Calculated formation energy and mean nearest-neighbour distance of crystals that contain carbon

The following values of formation energy and mean nearest-neighbour distance for 9 crystals that contain carbon are calculated, not measured. The calculations used revPBE as implemented in SIESTA. Mean atomic masses are taken from the chemical formula rather than from the calculations.

| crystal | structure | mean atomic mass (u) | formation energy (eV/atom) | mean nearest-neighbour distance (Å) |
|---|---|---|---|---|
| SrYIr4C4 | F222 | 99.3 | 0.063 | 2.1874 |
| Ge3Sn3C2 | R3m | 74.8 | 0.512 | 2.3092 |
| SrYPd4C4 | F222 | 65.0 | 0.423 | 2.1873 |
| TaCrC2 | P-6 | 64.2 | 0.087 | 2.0322 |
| SrYCo4C4 | F222 | 46.0 | -0.069 | 2.0892 |
| Sc3AlC | Pm-3m | 34.8 | -0.646 | 2.4566 |
| Nb2Si3C5 | R3m | 33.0 | 0.050 | 1.9633 |
| BAsC2 | Pmm2 | 27.4 | 0.633 | 1.7782 |
| SiC | wurtzite | 20.0 | -0.223 | 1.9024 |

Crystals with a higher mean atomic mass generally have a larger mean nearest-neighbour distance as well, though not without exception. Compare SrYPd4C4 and Sc3AlC: the mean atomic mass is higher for SrYPd4C4 (65.0 u as opposed to 34.8 u), yet the mean nearest-neighbour distance of SrYPd4C4 is smaller, at 2.1873 Å against 2.4566 Å. The mean nearest-neighbour distance is largest for Sc3AlC, at 2.4566 Å, and smallest for BAsC2, at 1.7782 Å.